For 10 crystals that contain tantalum, the table reports the formation energy and longitudinal speed of sound. All entries come from PET-OMat-S calculations that we run in UPET.

```
crystal,formation energy (eV/atom),longitudinal speed of sound (km/s)
TaGaCd2As4 (Pmm2),-0.04,3.43
TaAg5 (C2/m),0.20,3.62
TaReW2 (F-43m),-0.15,4.99
TiTaNb2Co4 (Amm2),-0.19,5.18
TaCo2 (cubic Laves),-0.23,5.29
TaNbC (P2/m),-0.57,5.62
HfTiTa2Si8 (P2),-0.48,6.36
Hf2TaNb2C5 (C2/m),-0.77,6.78
ZrTi2TaSi8 (C222),-0.51,7.11
TiTaNb5N7 (I4mm),-1.09,7.15
```

The formation energy ranges from -1.09 eV/atom for TiTaNb5N7 to 0.20 eV/atom for TaAg5. The longitudinal speed of sound and the formation energy run in opposite directions: where the longitudinal speed of sound is higher, the formation energy is usually lower. TaAg5 and TaGaCd2As4 illustrate a departure: the longitudinal speed of sound is 3.62 km/s for TaAg5 and 3.43 km/s for TaGaCd2As4, but the formation energy of TaAg5 (0.20 eV/atom) is higher than that of TaGaCd2As4 (-0.04 eV/atom).